Calculated change in volume per atom and distance to the site's neighbours for 8 point defects in crystals that contain mercury are tabulated here. Method: PBEsol, program: CP2K.

| crystal | crystal structure | defect | change in volume (%) | mean distance to neighbours (Å) |
|---|---|---|---|---|
| Cd3Hg3Te4Se2 | Cm | I-doped, cell of 24 atoms | 3.89 | 3.1166 |
| CdHgTeSe | Pmm2 | 12.5% Br | 0.70 | 2.9855 |
| CdHg2Te3 | C2 | 16.7% Bi | -1.26 | 2.8838 |
| ZnHgSeS | Pmm2 | 12.5% Cl, +3% biaxial strain in the (001) plane | 1.29 | 2.7740 |
| HgZnTe2 | R3m | Al-doped, cell of 28 atoms | 1.21 | 2.7081 |
| Hg2TeSe | R3m | Zn-doped, cell of 28 atoms | -1.67 | 2.5985 |
| ZnCdHg4Se6 | Cm | 16.7% P | -3.12 | 2.4421 |
| HgTe | zinc blende | B-doped, cell of 32 atoms | -3.06 | 2.3603 |

Where the distance to the site's neighbours is larger, the change in volume per atom is larger in most cases. The comparison between CdHgTeSe with 12.5% Br and ZnHgSeS with 12.5% Cl breaks the pattern. The distance to the site's neighbours is 2.9855 Å for CdHgTeSe with 12.5% Br and 2.7740 Å for ZnHgSeS with 12.5% Cl, but the change in volume per atom of CdHgTeSe with 12.5% Br, 0.70 %, is smaller than the 1.29 % found for ZnHgSeS with 12.5% Cl. Likewise, CdHg2Te3 with 16.7% Bi has a larger distance to the site's neighbours than Al-doped HgZnTe2 (2.8838 Å against 2.7081 Å) while its change in volume per atom (-1.26 %) is smaller than that of Al-doped HgZnTe2 (1.21 %). I-doped Cd3Hg3Te4Se2 has the largest change in volume per atom (3.89 %), ZnCdHg4Se6 with 16.7% P the smallest (-3.12 %).